## The layer spacing, density of states near the Fermi level and work function of sheets that contain tellurium

Calculations with PBE+D3(BJ) in Quantum ESPRESSO 7.5 supplied the layer spacing, density of states near the Fermi level and work function of the 6 sheets that contain tellurium shown in the table.

| crystal | form | layer spacing (Å) | DOS within 0.2 eV of the Fermi level (states/eV per atom) | work function (eV) |
|---|---|---|---|---|
| As2TeC2 | 2 layers | 9.1819 | 0.216 | 4.64 |
| B2TeS2 | turned 180°, S over B | 9.6229 | 0.293 | 3.71 |
| CuTe | 2 layers | 6.8598 | 0.356 | 4.40 |
| In2Te3 | 2 layers | 9.3605 | 0.361 | 5.18 |
| Ge2P2Te | 3 layers | 10.1166 | 0.408 | 5.04 |
| SiTe2 | 2 layers | 6.5657 | 0.469 | 4.73 |

Of all entries, the largest layer spacing belongs to Ge2P2Te (10.1166 Å) and the smallest layer spacing to SiTe2 (6.5657 Å). No consistent trend connects the work function with the layer spacing in this table.